Computed formation energy and elastic constant C33 of crystals that contain lutetium

Here are the formation energy and elastic constant C33 for 21 crystals that contain lutetium. All values were calculated with PBEsol, using VASP.

| crystal | formation energy (eV/atom) | C33 (GPa) |
|---|---|---|
| LuGa2BiO6 (P4/mmm) | -1.941 | 336.70 |
| NaLiLu2O4 (I-4m2) | -3.048 | 118.20 |
| La2LuScO6 (P-6m2) | -3.554 | 204.19 |
| LuTeF (R-3m) | -2.426 | 159.11 |
| CsLuCl4 (R-3m) | -2.164 | 39.36 |
| CsLuF4 (R-3m) | -3.711 | 108.97 |
| LuPO3 (R-3c) | -2.111 | 65.28 |
| LuAlIn2 (P4/mmm) | -0.362 | 114.37 |
| LuAlN2 (P4/mmm) | -1.405 | 419.05 |
| LuYSc2O6 (R3) | -3.558 | 212.35 |
| Lu2ScAlO6 (R3) | -3.408 | 229.00 |
| NaLu2CuO4 (I-4m2) | -2.664 | 127.38 |
| LuBS3 (R-3c) | -1.144 | 76.87 |
| LuScAlInO6 (R3) | -2.943 | 222.41 |
| KLuSn2O6 (P4/mmm) | -2.099 | 330.85 |
| KLuTe2 (R-3m) | -1.310 | 50.07 |
| LuYAl2O6 (P4/mmm) | -3.312 | 414.30 |
| LuNi2Si2 (I4/mmm) | -0.889 | 254.06 |
| LuYCo6B4 (P6/mmm) | -0.576 | 337.72 |
| LuGaIn2 (P4/mmm) | -0.414 | 99.26 |
| LuInO3 (R-3c) | -2.472 | 145.04 |

The formation energy does not follow the elastic constant C33 in any obvious pattern here.